The table lists the minimum direct gap and volume per atom of 7 crystals that contain barium, calculated with BEEF-vdW in VASP.

```
crystal,structure,minimum direct gap (eV),volume per atom (Å³)
BaHf2PbO6,Imm2,3.7,14.738
BaSrZr2O6,R3m,3.3,14.966
BaTiO3,R3m,3.1,13.588
BaSrO4,Cmmm,3.0,16.174
BaYSe2F,P4/mmm,2.0,27.970
BaSrCu2S2F2,P4mm,1.7,18.732
BaBiAsO6,P312,1.6,16.217
```

A larger minimum direct gap tends to go with a smaller volume per atom. One exception is BaYSe2F. Its minimum direct gap is larger than that of BaBiAsO6, 2.0 eV against 1.6 eV, but its volume per atom is larger, 27.970 Å³ against 16.217 Å³.